This report covers 11 point defects in crystals that contain vanadium. For each of them I calculated the distance to the site's neighbours and change in volume per atom with PET-OMat-S+D3(BJ) in UPET 0.3.1, and the table gives the values.

| crystal | crystal structure | defect | mean distance to neighbours (Å) | change in volume (%) |
|---|---|---|---|---|
| V2O5 | Pmmn | 5% N | 1.6195 | -1.1 |
| NbVO5 | Cm | Ta-doped, cell of 28 atoms | 1.9186 | -0.8 |
| VAlC2 | P6_3mc | Si-doped, cell of 32 atoms | 1.8872 | -0.7 |
| Nb3VC2 | P3m1 | 12.5% N | 2.1741 | -0.3 |
| LiVF3 | R3c | 25% Ti | 2.1085 | 0.1 |
| Na3VO4 | I-42m | Ti-doped, cell of 32 atoms | 1.8288 | 0.9 |
| TaVO5 | P2_1/m | 10% N | 2.0011 | 1.1 |
| LiVPO5 | Pnma | Zn-doped, cell of 32 atoms | 2.1124 | 1.2 |
| HfTi2VO8 | P2 | La-doped, cell of 48 atoms | 2.3610 | 2.3 |
| NbVZnCdO7 | P1 | Bi-doped, cell of 44 atoms | 2.3513 | 2.3 |
| V2SiS2N2 | P-6m2 | Se-doped, −2.4% biaxial strain in the (0001) plane, cell of 28 atoms | 2.1250 | 2.6 |

Among these results, V2O5 with 5% N has the smallest change in volume per atom (-1.1 %) and Se-doped V2SiS2N2 the largest change in volume per atom (2.6 %). I see a general tendency for a larger change in volume per atom to go with a larger distance to the site's neighbours. The trend does not hold for TaVO5 with 10% N and Nb3VC2 with 12.5% N. Although the change in volume per atom of TaVO5 with 10% N is larger (1.1 % compared with -0.3 %), its distance to the site's neighbours of 2.0011 Å is smaller than the 2.1741 Å of Nb3VC2 with 12.5% N.